For 8 crystals that contain silicon we calculated density, minimum direct gap and effective electron mass with PBEsol, using GPAW 26.7.0, and collected the results in the table.

| crystal | structure | density (g/cm³) | minimum direct gap (eV) | electron mass (mₑ) |
|---|---|---|---|---|
| SiCO4 | P6_3 | 2.48 | 6.18 | 0.584 |
| SnSiO3 | cubic perovskite | 6.49 | 2.00 | 0.318 |
| MgSiO3 | Cm | 3.35 | 1.68 | 0.388 |
| SiSn6O8 | F-43m | 5.30 | 1.59 | 0.447 |
| Si3SnSe8 | P-4 | 4.31 | 1.59 | 0.407 |
| Si5SnC6 | C2 | 4.10 | 1.43 | 0.291 |
| Si9Ge | Cm | 2.65 | 0.82 | 0.257 |
| SiGe2Sn | I-42d | 4.93 | 0.41 | 0.116 |

Knowing the effective electron mass of a crystal in this table tells little about its density. The density ranges from 2.48 g/cm³ for SiCO4 up to 6.49 g/cm³ for SnSiO3.